For 18 crystals of three elements, the table gives Poisson's ratio, bulk modulus and Young's modulus. The values come from PET-OMat-S calculations run in UPET 0.3.1.

```json
[
  {"crystal": "NbMoN (P4/nmm)", "Poisson's ratio": 0.2837, "bulk modulus (GPa)": 279.4, "Young's modulus (GPa)": 362.68},
  {"crystal": "Zr3VC4 (Pm-3m)", "Poisson's ratio": 0.2108, "bulk modulus (GPa)": 225.6, "Young's modulus (GPa)": 391.52},
  {"crystal": "Ta3MoO6 (R3)", "Poisson's ratio": 0.4256, "bulk modulus (GPa)": 220.9, "Young's modulus (GPa)": 98.60},
  {"crystal": "Ta3NbMo4 (P4/mmm)", "Poisson's ratio": 0.3781, "bulk modulus (GPa)": 219.5, "Young's modulus (GPa)": 160.62},
  {"crystal": "YNbC2 (R-3m)", "Poisson's ratio": 0.2138, "bulk modulus (GPa)": 195.2, "Young's modulus (GPa)": 335.24},
  {"crystal": "VCoSi (half-Heusler)", "Poisson's ratio": 0.2843, "bulk modulus (GPa)": 190.3, "Young's modulus (GPa)": 245.93},
  {"crystal": "FeCo4Ni4 (I4/mmm)", "Poisson's ratio": 0.2949, "bulk modulus (GPa)": 181.8, "Young's modulus (GPa)": 223.65},
  {"crystal": "TiVSi4 (F222)", "Poisson's ratio": 0.1963, "bulk modulus (GPa)": 157.2, "Young's modulus (GPa)": 286.53},
  {"crystal": "GaFe2Co (P4/mmm)", "Poisson's ratio": 0.3134, "bulk modulus (GPa)": 144.4, "Young's modulus (GPa)": 161.59},
  {"crystal": "ZrNbZn2 (Amm2)", "Poisson's ratio": 0.3455, "bulk modulus (GPa)": 109.7, "Young's modulus (GPa)": 101.68},
  {"crystal": "Al2B3As5 (R3m)", "Poisson's ratio": 0.2410, "bulk modulus (GPa)": 91.0, "Young's modulus (GPa)": 141.35},
  {"crystal": "Si5Ge6Sn (Cm)", "Poisson's ratio": 0.2139, "bulk modulus (GPa)": 66.1, "Young's modulus (GPa)": 113.52},
  {"crystal": "Si2GeSn (P-4m2)", "Poisson's ratio": 0.2312, "bulk modulus (GPa)": 61.8, "Young's modulus (GPa)": 99.65},
  {"crystal": "La2In8Co (P4/mmm)", "Poisson's ratio": 0.2697, "bulk modulus (GPa)": 56.4, "Young's modulus (GPa)": 77.86},
  {"crystal": "Ca3GeN (Pm-3m)", "Poisson's ratio": 0.2184, "bulk modulus (GPa)": 53.5, "Young's modulus (GPa)": 90.31},
  {"crystal": "GaInSb2 (R3m)", "Poisson's ratio": 0.2783, "bulk modulus (GPa)": 39.4, "Young's modulus (GPa)": 52.39},
  {"crystal": "AlIn2Sb3 (P3m1)", "Poisson's ratio": 0.2890, "bulk modulus (GPa)": 39.0, "Young's modulus (GPa)": 49.35},
  {"crystal": "SrMg2Bi2 (P-3m1)", "Poisson's ratio": 0.2342, "bulk modulus (GPa)": 31.4, "Young's modulus (GPa)": 50.03}
]
```

Of all entries, NbMoN has the highest bulk modulus (279.4 GPa) and SrMg2Bi2 the lowest (31.4 GPa). As a rule, the entries with a higher Young's modulus are also those with a higher bulk modulus. GaFe2Co and Ta3MoO6 go against this: GaFe2Co has the higher Young's modulus of the two (161.59 GPa against 98.60 GPa), yet its bulk modulus is lower, 144.4 GPa against 220.9 GPa.